Calculated electron affinity and band gap of single layers that contain sulfur

This table gives calculated electron affinity and band gap for 12 single layers that contain sulfur. The method is HSEsol, and the calculations were done in VASP. Relaxation of the structures was done earlier, using PBE.

| crystal | electron affinity (eV) | band gap (eV) |
|---|---|---|
| Sc2Ge2S5 | 4.941 | 1.46 |
| ZrTiPt2S8 | 5.163 | 1.35 |
| WMoTe2S2 | 3.632 | 1.74 |
| As4SeS5 | 3.488 | 3.07 |
| PtS2 | 4.471 | 2.56 |
| Hf3TeS5 | 4.821 | 0.70 |
| Pb2SO | 2.723 | 2.08 |
| VS2 | 5.476 | 1.22 |
| CuInS2 | 4.289 | 2.35 |
| Ti3SnS8 | 6.242 | 0.46 |
| HfSn2S6 | 5.501 | 1.85 |
| CrS2 | 4.944 | 1.41 |

Crystals with a larger band gap tend to have a smaller electron affinity. HfSn2S6 and Hf3TeS5 go against this. Although HfSn2S6 has the larger band gap of the two (1.85 eV and 0.70 eV), its electron affinity of 5.501 eV is larger than the 4.821 eV of Hf3TeS5. The band gap is largest for As4SeS5, at 3.07 eV, and smallest for Ti3SnS8, at 0.46 eV.